Crystals of space group Cmm2 that contain sulfur: formation energy, band gap and lattice parameter b

This table lists the formation energy, band gap and lattice parameter b of 12 crystals of space group Cmm2 that contain sulfur, which I calculated with PBE in VASP.

<table>
<tr><th>crystal</th><th>formation energy (eV/atom)</th><th>band gap (eV)</th><th>b (Å)</th></tr>
<tr><td>TaNbTl6Se4S4</td><td>-0.6426</td><td>1.94</td><td>11.6108</td></tr>
<tr><td>TaCu3Se2S2</td><td>-0.5753</td><td>1.70</td><td>8.1278</td></tr>
<tr><td>NbCu3Se2S2</td><td>-0.5802</td><td>1.46</td><td>8.1093</td></tr>
<tr><td>MgZn2CdSe2S2</td><td>-0.8465</td><td>1.43</td><td>8.1656</td></tr>
<tr><td>VCu3Se2S2</td><td>-0.5567</td><td>0.86</td><td>7.9817</td></tr>
<tr><td>Zn6Cd2Te2SeS5</td><td>-0.6277</td><td>0.84</td><td>8.1906</td></tr>
<tr><td>Zn3CdTeSe2S</td><td>-0.6148</td><td>0.79</td><td>8.3331</td></tr>
<tr><td>Cu2Ag2SO</td><td>-0.2005</td><td>0.62</td><td>7.6997</td></tr>
<tr><td>ZrHfTi2S8</td><td>-1.2905</td><td>0.16</td><td>8.5011</td></tr>
<tr><td>Cu2AuAsSe2S2</td><td>-0.0673</td><td>0.00</td><td>7.9870</td></tr>
<tr><td>Zn3Cd3C2S2</td><td>0.3307</td><td>0.00</td><td>8.1739</td></tr>
<tr><td>HfTiV2S8</td><td>-0.9846</td><td>0.00</td><td>8.2888</td></tr>
</table>

The lattice parameter b and the formation energy tend to run against each other: where the lattice parameter b is larger, the formation energy is mostly lower. Against this tendency, the formation energy of Zn3CdTeSe2S (-0.6148 eV/atom) is higher than that of MgZn2CdSe2S2 (-0.8465 eV/atom), although Zn3CdTeSe2S has a larger lattice parameter b (8.3331 Å against 8.1656 Å). Zn3Cd3C2S2 is a further exception when compared with NbCu3Se2S2. Its lattice parameter b of 8.1739 Å is larger than the 8.1093 Å of NbCu3Se2S2, and still its formation energy of 0.3307 eV/atom is higher than the -0.5802 eV/atom of NbCu3Se2S2. The formation energy ranges from -1.2905 eV/atom for ZrHfTi2S8 up to 0.3307 eV/atom for Zn3Cd3C2S2. The band gaps here come from PBE, and they are usually smaller than what is measured. These results do not establish that all of the crystals can be produced. Some of them have so far only been described on paper.